Table of c-axis Drude plasma energy, heat capacity at 300 K, elastic constant C12 and c-axis product of resistivity and mean free path for crystals of space group P-6m2 that contain nitrogen

Using PBEsol in VASP 6.6.1, we calculate the c-axis Drude plasma energy, heat capacity at 300 K, elastic constant C12 and c-axis product of resistivity and mean free path for each of 7 crystals of space group P-6m2 that contain nitrogen. The table shows the values.

```
crystal,c-axis Drude plasma energy (eV),isobaric heat capacity at 300 K (J/(K·mol of atoms)),C12 (GPa),c-axis product of resistivity and mean free path (×10⁻¹⁶ Ω m²)
ZrHfN2,7.113,19.52,153.26,6.6
VWN2,5.738,18.59,188.66,7.2
ZrTiN2,5.899,18.90,153.52,8.1
NbVN2,3.383,17.68,207.47,15.5
TaVN2,3.318,17.88,200.31,15.6
TiMoN2,1.403,18.12,206.04,59.8
TiWN2,1.252,18.04,207.61,74.0
```

We see elastic constant C12 and c-axis Drude plasma energy move in opposite directions in most rows: a crystal with a higher elastic constant C12 usually has a lower c-axis Drude plasma energy. NbVN2 and TaVN2 go against this tendency: NbVN2 has the higher elastic constant C12 (207.47 GPa against 200.31 GPa), yet its c-axis Drude plasma energy is higher, 3.383 eV against 3.318 eV.